## Calculated product of resistivity and mean free path, density and lattice parameter a for crystals of space group P-4m2

For 9 crystals of space group P-4m2 we calculated the product of resistivity and mean free path, density and lattice parameter a with r2SCAN, using the unnamed code, and the results are collected in the following table.

```
crystal,resistivity × mean free path (×10⁻¹⁶ Ω m²),density (g/cm³),a (Å)
NbSiC2,9.92,4.86,3.2073
Zr2AlSb3,22.80,7.00,3.9394
In2Ag2SnSb,13.16,7.56,4.7515
In2Cu2SnSb,12.60,7.58,4.5351
Zr2PdSb3,20.01,8.03,3.9537
TiWC2,11.64,8.23,3.3065
WSiC2,7.60,8.31,3.1461
WGeC2,8.72,9.10,3.2554
In2Au2SnSb,13.42,9.61,4.7154
```

Zr2AlSb3 has the largest product of resistivity and mean free path here, 22.80 ×10⁻¹⁶ Ω m², while WSiC2 has the smallest product of resistivity and mean free path, 7.60 ×10⁻¹⁶ Ω m². On the whole, the lattice parameter a goes up with the product of resistivity and mean free path: where the product of resistivity and mean free path is larger, the lattice parameter a tends to be larger too. Not every pair fits. Zr2AlSb3 has a product of resistivity and mean free path of 22.80 ×10⁻¹⁶ Ω m² and In2Ag2SnSb one of 13.16 ×10⁻¹⁶ Ω m², so the product of resistivity and mean free path of Zr2AlSb3 is larger, but the lattice parameter a of Zr2AlSb3 is smaller: 3.9394 Å, compared with 4.7515 Å for In2Ag2SnSb. The series In2Cu2SnSb 12.60 ×10⁻¹⁶ Ω m², In2Ag2SnSb 13.16 ×10⁻¹⁶ Ω m², In2Au2SnSb 13.42 ×10⁻¹⁶ Ω m² swaps one element for the next one down its group, and each step raises the product of resistivity and mean free path. The mean product of resistivity and mean free path is 9.47 ×10⁻¹⁶ Ω m² for the 4 crystals that contain carbon and 16.40 ×10⁻¹⁶ Ω m² for those that do not.